## Computed distance to the site's neighbours, change in volume per atom and gap between filled and empty levels of phosphorus-doped crystals that contain nitrogen

This table gives the distance to the site's neighbours, change in volume per atom and gap between filled and empty levels of 6 phosphorus-doped crystals that contain nitrogen. The values are results of calculations with PBEsol in Quantum ESPRESSO 7.5.

```
crystal  crystal structure                     defect  mean distance to neighbours (Å)  change in volume (%)  gap between filled and empty levels (eV)
BN                wurtzite  P-doped, cell of 48 atoms                           1.7882                 3.745                                       4.3
AlN            zinc blende  P-doped, cell of 54 atoms                           2.1752                 2.787                                       2.1
AlGa2N3               P3m1  P-doped, cell of 48 atoms                           2.1808                 2.997                                       1.6
AlGa5N6                 Cm  P-doped, cell of 36 atoms                           2.2106                 3.683                                       1.7
SiGeN2O                 Cm  P-doped, cell of 30 atoms                           2.2148                 2.626                                       0.9
Ga3InN4               P3m1  P-doped, cell of 32 atoms                           2.2952                 3.714                                       0.0
```

Crystals with a larger gap between filled and empty levels tend to have a smaller distance to the site's neighbours. The rule is not strict. Compare P-doped AlGa5N6 and P-doped AlGa2N3. The gap between filled and empty levels of P-doped AlGa5N6 is larger, at 1.7 eV against 1.6 eV. Yet its distance to the site's neighbours is larger: 2.2106 Å against 2.1808 Å.